### Computed density and volume per atom of crystals of space group Ibam

For 8 crystals of space group Ibam, the density and volume per atom were computed at the PET-OMat-S level with UPET. The values are given in the table. Values of the mean atomic mass were taken from the formula of each crystal rather than from the calculations.

```
crystal   density (g/cm³)  mean atomic mass (u)  volume per atom (Å³)
Na2MgSe2             2.90                    46                26.154
Rb2MnS2              3.16                    58                30.446
Na3CuO2              3.24                    27                14.062
ZnSiO3               3.26                    28                14.415
K2MnTe2              3.44                    78                37.534
Rb2MnSe2             3.72                    77                34.251
Rb2MnTe2             3.90                    96                41.001
Hf                  13.09                   178                22.643
```

The data showed a general tendency for the density to be higher where the mean atomic mass was higher. Against this tendency, the mean atomic mass of Na2MgSe2 (46 u) exceeded that of Na3CuO2 (27 u), while the density of Na2MgSe2, at 2.90 g/cm³, was lower than that of Na3CuO2, at 3.24 g/cm³.

Although its atoms were heavier, Na2MgSe2 was the less dense of the two, because they took up more room (26.154 Å³ per atom against 14.062 Å³ for Na3CuO2). Since density is the mean atomic mass divided by the volume per atom, this accounted for the difference. The calculations placed Hf at the top of the range in density, with 13.09 g/cm³, and Na2MgSe2 at the bottom, with 2.90 g/cm³.